For each of 11 crystals that contain beryllium, the table gives volume per atom and density. The values come from calculations with PBEsol, carried out in ABINIT.

\begin{tabular}{lrr}
\hline
crystal & volume per atom (Å³) & density (g/cm³) \\
\hline
Be2C (antifluorite) & 6.671 & 2.492 \\
BeO (P4\_2/mnm) & 7.119 & 2.917 \\
Be2Si (antifluorite) & 12.127 & 2.104 \\
Be2Ge (antifluorite) & 12.633 & 3.972 \\
MgBe2P2 (P-3m1) & 14.078 & 2.460 \\
Ta2Be (I4/mcm) & 14.470 & 14.188 \\
Be2HgP2 (P-3m1) & 15.105 & 6.169 \\
BeSe (zinc blende) & 16.883 & 4.327 \\
ZnBeSe2 (R3m) & 19.597 & 4.922 \\
BeTe (wurtzite) & 22.055 & 5.143 \\
BeCuSn2As4 (I-4) & 22.667 & 5.583 \\
\hline
\end{tabular}

Of all entries, BeCuSn2As4 has the largest volume per atom, 22.667 Å³, and Be2C the smallest volume per atom, 6.671 Å³. Crystals with a higher density tend to have a larger volume per atom. Against the trend, Ta2Be, although its density (14.188 g/cm³) is higher than that of ZnBeSe2 (4.922 g/cm³), has a volume per atom of 14.470 Å³, which is smaller than the 19.597 Å³ of ZnBeSe2. The density of a crystal is its mean atomic mass divided by its volume per atom. In units of u and Å³, a factor of 1.6605 yields g/cm³. For Be2C and MgBe2P2, the density is 2.492 g/cm³ and 2.460 g/cm³ respectively, nearly the same, whereas the volume per atom is 6.671 Å³ and 14.078 Å³. In Be2C 6.671 Å³, Be2Si 12.127 Å³, Be2Ge 12.633 Å³, only one element changes, and the volume per atom increases with each step down its group.